Table of surface energy and mean nearest-neighbour distance for films with (0001) faces

Here are 16 films with (0001) faces. The surface energy and mean nearest-neighbour distance in each row come from PET-OMat-S calculations run in UPET.

\begin{tabular}{lrrrr}
\hline
crystal & crystal structure & film & surface energy (J/m²) & mean nearest-neighbour distance (Å) \\
\hline
K3P(0001) & P6\_3/mmc & 5.1 Å & 0.196 & 3.4659 \\
Sc(0001) & hcp & 20.3 Å & 1.069 & 3.1666 \\
Mg3Sn(0001) & P6\_3/mmc & 10.4 Å & 0.492 & 3.1222 \\
Te(0001) & P3\_221 & 6.0 Å & 0.176 & 3.1007 \\
Na3Sb(0001) & P6\_3/mmc & 4.8 Å & 0.256 & 3.0690 \\
Li(0001) & hcp & 20.0 Å & 0.454 & 3.0042 \\
Mo3Sn(0001) & P6\_3/mmc & 9.3 Å & 1.541 & 2.6848 \\
Ru(0001) & hcp & 6.4 Å & 2.489 & 2.5909 \\
Mn3Sn(0001) & P6\_3/mmc & 4.3 Å & 1.198 & 2.5625 \\
Al3Pt2(0001) & P-3m1 & 10.5 Å & 1.357 & 2.5557 \\
Cu(0001) & hcp & 12.3 Å & 1.399 & 2.5514 \\
VSi2(0001) & P6\_222 & 10.6 Å & 1.980 & 2.4699 \\
Ni(0001) & hcp & 18.1 Å & 1.954 & 2.4688 \\
Fe4CoNi2(0001) & R-3m & 17.2 Å & 2.177 & 2.3890 \\
Fe3Ni2(0001) & R-3m & 12.1 Å & 2.217 & 2.3794 \\
TiNiO3(0001) & R-3 & 4.6 Å & 1.751 & 1.8270 \\
\hline
\end{tabular}

- Crystals with a larger mean nearest-neighbour distance mostly have a lower surface energy.
- Ru(0001) and TiNiO3(0001) go against this. Ru(0001) has the larger mean nearest-neighbour distance, 2.5909 Å to 1.8270 Å, while its surface energy of 2.489 J/m² is higher than the 1.751 J/m² of TiNiO3(0001).
- The mean nearest-neighbour distance ranges from 1.8270 Å for TiNiO3(0001) up to 3.4659 Å for K3P(0001).
- Ru(0001) and Al3Pt2(0001) have nearly the same mean nearest-neighbour distance, 2.5909 Å and 2.5557 Å, but clearly different surface energies: 2.489 J/m² against 1.357 J/m².